The table below lists the ionisation energy, electron affinity and minimum direct gap of 10 films that contain zinc, calculated with HSE06@PBE in GPAW. Structural relaxation was carried out separately, with LDA, prior to these calculations.

```
crystal	crystal structure	film	ionisation energy (eV)	electron affinity (eV)	minimum direct gap (eV)
LiZnSb(11-20)	P6_3mc	4.3 Å	4.50	3.1	1.39
MgZn2S3(010)	Cm	17.2 Å	6.75	2.9	3.86
ZnHg2Te2S(010)	–	13 Å, S at the surface	5.41	4.5	0.92
ZnCdSe2(11-20)	R3m	4.1 Å	6.34	3.3	3.05
MgZnSe2(11-20)	R3m	6.1 Å	6.43	3.1	3.32
Zn2SeS(11-20)	P3m1	9.6 Å	6.52	3.1	3.40
MgZnO2(11-20)	R-3m	4.5 Å	5.64	3.7	2.02
Mg2ZnO3(100)	P2_1/m	5.1 Å	7.73	5.1	2.63
ZnS(10-10)	P6_3mc	10.8 Å	5.83	3.6	2.24
ZnCd2Sn3O9(0001)	–	15 Å, Zn at the surface	8.22	5.0	3.22
```

As a rule, though not without exceptions, a larger minimum direct gap goes together with a higher ionisation energy in this table. One departure from the trend: MgZnSe2(11-20) has a larger minimum direct gap than Mg2ZnO3(100) (3.32 eV versus 2.63 eV), while its ionisation energy is lower (6.43 eV versus 7.73 eV).

At the upper end of the ionisation energy values is ZnCd2Sn3O9(0001) with 8.22 eV. At the lower end is LiZnSb(11-20) with 4.50 eV. Of the crystals listed, 3 contain oxygen. Their mean ionisation energy is 7.20 eV, while the others have a mean of 5.97 eV.